Crystals that contain iron compared by net spin moments per atom

Using CP2K 2026.2 and PBE, the net spin moments per atom were calculated for 10 crystals that contain iron, as listed in the table below. Before these calculations, all structures had been relaxed with PBEsol. The mean atomic mass in the table is not a calculated result. It follows directly from the formula.

```
crystal	mean atomic mass (u)	net moment per atom (μB)
FePd6Pt (P4/mmm)	111.2	0.00
AlFe2SbO6 (R3)	35.6	0.00
TiFe2PbO6 (R3)	46.3	0.00
BiFeO3 (R3c)	62.6	0.00
Mg3Fe3As4 (P-43m)	54.0	0.46
Fe2GeN4 (spinel)	34.3	0.57
SrFeO3 (cubic perovskite)	38.3	0.70
MnFeB2 (P2_1/m)	33.1	0.81
FeCoB (Fmmm)	41.9	1.01
MnFe2PtGe2 (P3m1)	84.5	1.21
```

No clear link between the mean atomic mass and the net spin moment per atom shows up in these results. On average, the net spin moment per atom comes to 0.17 μB for the 4 crystals that contain oxygen and to 0.68 μB for the remaining ones.